## A comparison of mean nearest-neighbour distance and surface energy among films that contain nitrogen

This section collects the mean nearest-neighbour distance and surface energy of 13 films that contain nitrogen. Every value was obtained from MACE-MPA-0 calculations carried out in MACE.

```
crystal,crystal structure,film,mean nearest-neighbour distance (Å),surface energy (J/m²)
Ti3CN2(100),P2_1/m,10.5 Å,2.02,3.008
ScTaN2(11-20),P6_3/mmc,7.6 Å,2.12,2.478
Zr2Ti2NbN5(100),C2/m,13.4 Å,2.12,2.401
ZrN(110),rock salt,6.4 Å,2.19,2.386
WMoN2(100),Imm2,7.2 Å,2.09,2.135
AlBN2(010),Cm,6.7 Å,1.55,1.704
ZrRuN2(11-20),R-3m,4.9 Å,2.11,1.612
AlGa2N3(010),Imm2,9.5 Å,1.89,1.589
ZrMo2N3(010),Cmc2_1,22.5 Å,2.17,1.518
YSc2In2N5(100),C2/m,19.0 Å,2.23,1.460
TiCrCN(110),P4/mmm,4.2 Å,1.98,1.459
AlIn5N6(10-10),P31m,10.5 Å,2.05,1.339
TiMoN2(10-10),P-3m1,12.3 Å,2.09,1.104
```

Here the surface energy varies without any evident dependence on the mean nearest-neighbour distance. Although the mean nearest-neighbour distance of Zr2Ti2NbN5(100) (2.12 Å) is close to that of ZrRuN2(11-20) (2.11 Å), the surface energy is 2.401 J/m² for the one and 1.612 J/m² for the other.